This entry records the minimum direct gap and effective hole mass of 13 crystals of three elements. The values came from LDA calculations run in Quantum ESPRESSO. Before these runs, the structures had been relaxed using PBE. The mean atomic mass in the table was not calculated in these runs. It follows from the formula.

| crystal | structure | minimum direct gap (eV) | hole mass (mₑ) | mean atomic mass (u) |
|---|---|---|---|---|
| SiCO4 | C222_1 | 6.10 | 1.97 | 17 |
| SrZrO3 | I4/mcm | 3.62 | 2.28 | 45 |
| HfSO | P2_13 | 3.44 | 0.59 | 76 |
| ZrSO | P2_13 | 2.95 | 0.64 | 46 |
| Cs2TeCl6 | Fm-3m | 2.80 | 2.55 | 67 |
| PbZrO3 | I4/mcm | 2.23 | 0.80 | 69 |
| Tl5ICl4 | P4/mmm | 2.19 | 0.77 | 129 |
| Al3As2P | I-4m2 | 1.73 | 0.25 | 44 |
| GaAlP2 | P-4m2 | 1.56 | 0.26 | 40 |
| ZrSi5N8 | R-3m | 1.45 | 0.63 | 25 |
| Al4AsP3 | Amm2 | 1.35 | 0.29 | 34 |
| ScSbO4 | Cmmm | 1.32 | 1.68 | 38 |
| ZrSiC2 | P3m1 | 0.95 | 2.09 | 36 |

Of the crystals in the table, Cs2TeCl6 had the largest effective hole mass (2.55 mₑ) and Al3As2P the smallest effective hole mass (0.25 mₑ). In this table, knowing the minimum direct gap of a crystal said little about its effective hole mass. The mean effective hole mass was 0.27 mₑ among the 3 crystals that contain phosphorus and 1.40 mₑ among the rest.